For 13 crystals that contain selenium we calculated the minimum direct gap, mean nearest-neighbour distance and density with r2SCAN+D4, using the unnamed code, and the results are collected in the table below. The mean atomic mass needs no calculation, as it follows from the formula alone.

```
crystal            mean atomic mass (u)  minimum direct gap (eV)  mean nearest-neighbour distance (Å)  density (g/cm³)
HSeC2 (C2/c)                         26                     1.13                               1.3597              2.8
Ga2Se2S (Imm2)                       66                     1.92                               2.2981              4.6
Ba4Cu2Se3O3 (Cm)                     80                     0.53                               2.3384              5.7
Ga2SeS (P-6m2)                       63                     1.68                               2.3915              4.5
GaSe (R3m)                           74                     1.48                               2.4441              5.0
AlAgSe2 (I-42d)                      73                     1.82                               2.4546              5.0
Ga3InSe4 (P2_1/m)                    80                     1.23                               2.4738              5.1
Cd2SeS (I-42d)                       84                     1.29                               2.5656              5.2
In2SeS (R3m)                         85                     1.03                               2.5848              5.0
InSe (P6_3/mmc)                      97                     0.88                               2.6456              5.4
In2TeSe (R3m)                       109                     0.61                               2.7440              5.5
Sb2Se3 (R-3m)                        96                     0.22                               2.8316              5.8
Bi2Te2Se (R-3m)                     150                     0.59                               3.0546              7.5
```

Bi2Te2Se stands out with the largest mean nearest-neighbour distance, 3.0546 Å, whereas the smallest value, 1.3597 Å, is found for HSeC2. The mean nearest-neighbour distance tends to follow the mean atomic mass, being larger for most crystals whose mean atomic mass is higher. Ba4Cu2Se3O3 and AlAgSe2 go against this tendency: with a mean atomic mass of 80 u, Ba4Cu2Se3O3 exceeds AlAgSe2 (73 u) in this respect, yet its mean nearest-neighbour distance, 2.3384 Å, is smaller than that of AlAgSe2, 2.4546 Å.